# Calculated maximum atomic spin moment and density of crystals of space group P3m1

Using VASP at the PBEsol level, we have calculated the maximum atomic spin moment and density of 14 crystals of space group P3m1. The results are collected in the table below. The column for mean atomic mass is taken from the formula and is not a result of the calculations.

```
crystal,max. spin moment of an atom (μB),mean atomic mass (u),density (g/cm³)
MnFeCo,0.684,57,9.353
FeCo4Ni3,2.136,58,9.292
Co2NiCu2,1.616,61,9.384
Co5Ru2Si2Ge2,1.233,63,8.549
Co2TeO,2.075,65,7.399
MnMoSeS,1.980,65,7.588
CoNiMo,0.893,71,9.734
FeCoPd,2.695,74,9.917
Mn2TeSe,4.337,79,4.784
MnHgS2,4.262,80,5.728
CrCdTeS,3.179,81,6.382
Co3Ru2W,1.229,94,12.583
MnCdTe2,4.262,106,5.431
CoCu2Pt3,1.836,129,16.022
```

The density and the maximum atomic spin moment broadly move in opposite directions: where the former is higher, the latter is usually smaller. Comparing FeCoPd with Co5Ru2Si2Ge2 illustrates a departure from the trend. With a density of 9.917 g/cm³ against 8.549 g/cm³, FeCoPd might be expected to follow the pattern, yet its maximum atomic spin moment of 2.695 μB is larger than the 1.233 μB found for Co5Ru2Si2Ge2. Comparing CoNiMo with FeCoPd, the density is almost unchanged (9.734 g/cm³ and 9.917 g/cm³), yet the maximum atomic spin moment separates them clearly, with 0.893 μB and 2.695 μB. CoCu2Pt3 shows the highest density of the set (16.022 g/cm³). At the other end lies Mn2TeSe, with 4.784 g/cm³. The 9 crystals that contain cobalt have a mean density of 10.248 g/cm³, compared with 5.983 g/cm³ for the remainder.